## Mean nearest-neighbour distance, Young's modulus and bulk modulus for a set of crystals of four elements

The table below lists the mean nearest-neighbour distance, Young's modulus and bulk modulus of 6 crystals of four elements, calculated with PBEsol in the unnamed plane-wave code. The mean atomic mass is given by the formula alone, so it is not a calculated result.

| crystal | mean nearest-neighbour distance (Å) | Young's modulus (GPa) | bulk modulus (GPa) | mean atomic mass (u) |
|---|---|---|---|---|
| Si2GeSnO8 (Pm) | 1.83 | 357.69 | 245.8 | 31.29 |
| MgIn2SnN4 (Pm) | 2.08 | 146.37 | 129.6 | 53.59 |
| Mg2Zn2TeS3 (P3m1) | 2.42 | 53.53 | 57.1 | 50.39 |
| AlGa3Bi3P (Pmm2) | 2.62 | 62.15 | 49.5 | 111.76 |
| SrBiClO2 (Cmcm) | 2.46 | 44.04 | 44.8 | 72.81 |
| FeCu3Se2S2 (P-42m) | 2.28 | 50.67 | 39.0 | 58.57 |

Crystals with a higher mean atomic mass mostly have a larger mean nearest-neighbour distance as well. This does not hold for MgIn2SnN4 and Mg2Zn2TeS3. Although MgIn2SnN4 has a higher mean atomic mass, 53.59 u against 50.39 u, its mean nearest-neighbour distance of 2.08 Å is smaller than the 2.42 Å of Mg2Zn2TeS3. The mean nearest-neighbour distance ranges from 1.83 Å for Si2GeSnO8 to 2.62 Å for AlGa3Bi3P.